The 12 crystals that contain fluorine in the table were treated with PET-MAD-S 1.6 in UPET, and their formation energy and elastic constant C12 are given as calculated.

```
crystal            structure  formation energy (eV/atom)  C12 (GPa)
SrGeF6                 Fm-3m                     -3.3178        9.7
Ca3Br4F2              I4/mmm                     -2.8266       14.0
CsSrF3      cubic perovskite                     -3.7070       16.1
Rb4NbGaF12             P-3m1                     -3.2165       17.7
GaH2F                 P4/mmm                     -0.7559       21.8
Na2ClF                P4/mmm                     -2.3961       26.9
K2CaZnF6              P4/mmm                     -3.2702       28.1
CsCdF3      cubic perovskite                     -2.7510       39.9
Y2ClF                    R3m                     -2.2220       41.0
CsZnF3      cubic perovskite                     -2.7742       60.4
SnPF                   P-6m2                     -0.5410      108.1
ScZn2S3F               P-6m2                     -1.6572      121.5
```

Among these crystals, the formation energy is highest for SnPF (-0.5410 eV/atom) and lowest for CsSrF3 (-3.7070 eV/atom). Crystals with a higher formation energy tend to have a higher elastic constant C12 as well. One departure from this trend concerns GaH2F and CsZnF3. Although the formation energy of GaH2F is higher (-0.7559 eV/atom versus -2.7742 eV/atom), its elastic constant C12 is lower (21.8 GPa versus 60.4 GPa). The formation energy is -2.8266 eV/atom for Ca3Br4F2 and -2.7742 eV/atom for CsZnF3, nearly equal, whereas the elastic constant C12 is clearly different at 14.0 GPa and 60.4 GPa respectively.